## Calculated outward shift of the neighbours, defect formation energy and maximum shift of a host atom of point defects in crystals that contain silicon

The table below lists the outward shift of the neighbours, defect formation energy and maximum shift of a host atom of 10 point defects in crystals that contain silicon, as I calculated them with PET-OMat-S in UPET.

```
crystal      crystal structure                                               defect  mean outward shift of neighbours (Å)  defect formation energy (eV)  max. shift of a host atom (Å)
SiO2                        C2           Si vacancy (site 1 of 3), cell of 23 atoms                                -0.018                          15.4                            0.7
HfSi5N8                    I-4           Si vacancy (site 1 of 2), cell of 27 atoms                                -0.098                           7.7                            1.0
Si2Ge3SnN8                 R3m  N vacancy (next to 2 Ge and 2 Si), cell of 27 atoms                                 0.053                           2.7                            0.2
Zr4Co7Si6                Im-3m    Si-on-Co antisite (6-fold site), cell of 34 atoms                                 0.089                           2.0                            0.1
Si                        Ia-3                         Si vacancy, cell of 31 atoms                                -0.391                           2.0                            1.1
TiPtSi2                     Pm           Si vacancy (site 1 of 8), cell of 31 atoms                                 0.004                           1.7                            0.2
Si2GeC                    Pmm2           Ge vacancy (site 3 of 3), cell of 31 atoms                                -0.363                           1.2                            0.4
Ni2Si                     Pnma                         Si vacancy, cell of 23 atoms                                -0.012                           0.7                            0.1
Hf3Ti4TaSi8                 Pm    Hf-on-Ti antisite (site 3 of 4), cell of 32 atoms                                 0.041                          -0.1                            0.1
CoNiSi4                   Pmmn                  Co-on-Ni antisite, cell of 24 atoms                                -0.021                          -0.2                            0.0
```

The defect formation energy of the Si vacancy in SiO2, 15.4 eV, is the highest in the table, and that of the Co-on-Ni antisite in CoNiSi4, -0.2 eV, is the lowest. Where the defect formation energy is higher, the maximum shift of a host atom tends to be larger too. One deviation concerns the Si-on-Co antisite in Zr4Co7Si6 and the Ge vacancy in Si2GeC: with 2.0 eV against 1.2 eV, the Si-on-Co antisite in Zr4Co7Si6 has the higher defect formation energy, yet its maximum shift of a host atom, 0.1 Å, is smaller than the 0.4 Å of the Ge vacancy in Si2GeC.

All defects are treated as neutral. Their energies refer to exchange of atoms with the pure elements.